Calculated formation energy, minimum optical phonon frequency and maximum zone-centre phonon frequency without LO shift across crystals of four elements

Using PBEsol in VASP, we calculated the formation energy, minimum optical phonon frequency and maximum zone-centre phonon frequency without LO shift of 11 crystals of four elements, and the results are listed below.

| crystal | structure | formation energy (eV/atom) | min. optical phonon at Γ (cm⁻¹) | max. phonon at Γ, no LO shift (cm⁻¹) |
|---|---|---|---|---|
| K2Na2Cl2O | I4/mmm | −1.5068 | −55.4 | 418.5 |
| TiZnBi2O6 | R3 | −1.8966 | 90.2 | 671.8 |
| Al2Ga2AsP3 | P3m1 | −0.4400 | 59.3 | 439.0 |
| InCdPS | R3m | −0.4031 | 45.7 | 313.4 |
| HgPb3Te3Se | Amm2 | −0.2990 | 24.9 | 141.7 |
| Al3GaSb3P | Cm | −0.1738 | 46.2 | 403.2 |
| Mg2ZnHgSe4 | Cm | −0.8039 | 27.8 | 293.4 |
| Sc2GaInN4 | C2/m | −0.9976 | 114.0 | 622.4 |
| Hf2SiGeO8 | P-4m2 | −2.8160 | 54.3 | 828.3 |
| Ca2ZrTiO6 | P4mm | −3.2577 | 92.9 | 821.8 |
| GaIn4As4P | I-4m2 | −0.2056 | 40.2 | 306.4 |

A higher maximum zone-centre phonon frequency without LO shift mostly comes with a lower formation energy in this table, though not in every case. Exceptions exist. For Al3GaSb3P, the maximum zone-centre phonon frequency without LO shift is 403.2 cm⁻¹ and the formation energy −0.1738 eV/atom, for Mg2ZnHgSe4 they are 293.4 cm⁻¹ and −0.8039 eV/atom, so the maximum zone-centre phonon frequency without LO shift of Al3GaSb3P is higher while its formation energy is higher. The table lists phonon frequencies. Those with a minus sign are imaginary, so a structure that has one is not stable in this form.